### Computed maximum gap near the Fermi level, distance to the site's neighbours and change in volume per atom for a set of tungsten-doped crystals that contain oxygen

The table below gives the maximum gap near the Fermi level, distance to the site's neighbours and change in volume per atom of 19 tungsten-doped crystals that contain oxygen, as calculated with PBEsol in the unnamed plane-wave code.

```
crystal    crystal structure                                                              defect  max. gap near the Fermi level (eV)  mean distance to neighbours (Å)  change in volume (%)
ZrSiO4              I4_1/amd                                           W-doped, cell of 48 atoms                                3.04                             2.16                 -0.55
LiNbO2              P6_3/mmc                                           W-doped, cell of 32 atoms                                1.52                             2.10                 -0.46
ZrO2                  P2_1/c                                           W-doped, cell of 24 atoms                                2.66                             2.09                 -1.20
KLi4NbO5                 P-1                                           W-doped, cell of 44 atoms                                3.56                             1.96                 -0.28
Ba2LaTaO6                R-3                                           W-doped, cell of 40 atoms                                3.11                             1.96                 -0.39
TaNbO5                  Amm2  W-doped, +2.4% biaxial strain in the (001) plane, cell of 28 atoms                                1.54                             1.95                 -0.26
Ta2O5                   Cmmm                                           W-doped, cell of 28 atoms                                1.94                             1.94                 -0.62
Li2TaNbO6                 R3                                           W-doped, cell of 40 atoms                                2.91                             1.94                 -0.15
Sr2TiO4               I4/mmm                                           W-doped, cell of 63 atoms                                2.06                             1.94                  0.69
Sr2ZnMoO6               I4/m                                           W-doped, cell of 40 atoms                                2.29                             1.92                  0.20
HfSiO4              I4_1/amd                                           W-doped, cell of 48 atoms                                3.19                             1.86                  2.20
LaVO4                 P2_1/c                                           W-doped, cell of 24 atoms                                3.16                             1.82                  1.22
YVO4                  I4_1/a                                           W-doped, cell of 24 atoms                                2.84                             1.80                  1.14
AgMo2BiO8                I-4                                           W-doped, cell of 24 atoms                                2.02                             1.80                  0.25
CaMoO4                I4_1/a                                           W-doped, cell of 48 atoms                                3.41                             1.79                  0.04
MoPbO4                I4_1/a                                           W-doped, cell of 24 atoms                                2.60                             1.79                  0.18
Na2MoO4               spinel                                           W-doped, cell of 28 atoms                                4.45                             1.79                  0.19
BaMoO4                I4_1/a                                           W-doped, cell of 24 atoms                                4.09                             1.79                  0.12
BiVO4               I4_1/amd                                           W-doped, cell of 36 atoms                                2.60                             1.77                  2.03
```

Of the crystals in the table, W-doped ZrSiO4 has the largest distance to the site's neighbours, at 2.16 Å, and W-doped BiVO4 the smallest, at 1.77 Å. Taken as a whole, the table shows a smaller change in volume per atom for crystals whose distance to the site's neighbours is larger. Compare W-doped Sr2TiO4 and W-doped CaMoO4: the distance to the site's neighbours is larger for W-doped Sr2TiO4 (1.94 Å against 1.79 Å), whereas the change in volume per atom of W-doped Sr2TiO4 is larger (0.69 % against 0.04 %). This does not follow the tendency. The same irregularity appears in the comparison of W-doped HfSiO4 with W-doped MoPbO4. Here the distance to the site's neighbours of W-doped HfSiO4 (1.86 Å) is larger than that of W-doped MoPbO4 (1.79 Å), and yet the change in volume per atom of W-doped HfSiO4 is larger, 2.20 % against 0.18 %.